# On the surface energy and work function of films that contain iridium

The following table lists 10 films that contain iridium together with their surface energy and work function, values that were obtained from LDA calculations carried out in SIESTA.

| crystal | crystal structure | film | surface energy (J/m²) | work function (eV) |
|---|---|---|---|---|
| Ir5Ru(010) | C2/m | 4.0 Å | 4.02 | 4.526 |
| ZrIr3(111) | Cu3Au type | 9.2 Å | 3.11 | 4.757 |
| Pd3Ir(010) | P2_1/m | 5.8 Å | 2.67 | 5.402 |
| LiIr(11-20) | WC type | 5.3 Å | 2.59 | 3.871 |
| IrRuO4(100) | P-42_1m | 6.7 Å | 2.56 | 5.820 |
| NiIrSi2(100) | Pmn2_1 | 5.2 Å | 2.51 | 4.888 |
| Zr2AuIrSn2(11-20) | R3m | 6.8 Å | 2.09 | 4.260 |
| PtIrGe2(100) | Pmn2_1 | 7.3 Å | 2.07 | 4.861 |
| IrWO4(010) | Cmmm | 13.4 Å | 1.40 | 4.858 |
| Ba2IrO4(001) | I4/mmm | 13.1 Å | 0.67 | 1.893 |

For the crystals considered here, knowing the surface energy says little about the work function, as no consistent relation between them can be seen. The 3 crystals that contain oxygen have a mean surface energy of 1.54 J/m², while the remaining ones have a mean of 2.72 J/m². Within this set, Ir5Ru(010) has the highest surface energy, at 4.02 J/m², whereas Ba2IrO4(001) has the lowest surface energy, at 0.67 J/m².